### Outward shift of the neighbours, maximum shift of a host atom and maximum gap near the Fermi level of point defects in crystals that contain sulfur

For 10 point defects in crystals that contain sulfur we have calculated the outward shift of the neighbours, maximum shift of a host atom and maximum gap near the Fermi level with r2SCAN, and the runs were done in the unnamed plane-wave code. The results are tabulated below.

| crystal | crystal structure | defect | mean outward shift of neighbours (Å) | max. shift of a host atom (Å) | max. gap near the Fermi level (eV) |
|---|---|---|---|---|---|
| Sn3Te2S | P-3m1 | Sn vacancy (next to 3 S and 3 Te), cell of 23 atoms | 0.2 | 0.39 | 0.4 |
| Zn5Cd5Te8S2 | Cm | Zn vacancy (site 5 of 5), cell of 39 atoms | -0.1 | 0.34 | 0.6 |
| Mg2SnS3 | Immm | S vacancy (site 1 of 2), cell of 29 atoms | 0.0 | 0.40 | 0.7 |
| Hf3SnSe2S6 | – | Se vacancy, sheet, cell of 35 atoms | 0.2 | 0.47 | 0.9 |
| Cd5Se4S | Imm2 | S-on-Se antisite (site 2 of 2), cell of 30 atoms | -0.1 | 0.09 | 1.1 |
| In4Te5S | Cm | Te vacancy (site 3 of 3), cell of 29 atoms | -0.5 | 0.63 | 1.2 |
| W4SeS7 | – | S vacancy (site 3 of 3), sheet, cell of 35 atoms | 0.0 | 0.10 | 1.4 |
| Zn2SeS | P3m1 | S vacancy (site 1 of 3), cell of 47 atoms | -0.2 | 0.72 | 1.5 |
| ZnCd3S4 | P-42m | S vacancy, −0.5% biaxial strain in the (001) plane, cell of 31 atoms | -0.3 | 0.57 | 2.3 |
| Zn4SeS3 | P-43m | Se vacancy, cell of 31 atoms | -0.4 | 0.37 | 2.4 |

Maximum gap near the Fermi level runs from 0.4 eV for the Sn vacancy in Sn3Te2S up to 2.4 eV for the Se vacancy in Zn4SeS3. There is a general tendency in the table for a larger outward shift of the neighbours to go with a smaller maximum gap near the Fermi level, although it does not hold for every pair. Compare the Se vacancy in Hf3SnSe2S6 and the Zn vacancy in Zn5Cd5Te8S2. Although the Se vacancy in Hf3SnSe2S6 has the larger outward shift of the neighbours (0.2 Å, with -0.1 Å for the Zn vacancy in Zn5Cd5Te8S2), its maximum gap near the Fermi level is larger, at 0.9 eV against 0.6 eV. Mean maximum gap near the Fermi level: 0.7 eV for the 3 crystals that contain tin, 1.5 eV for all the others.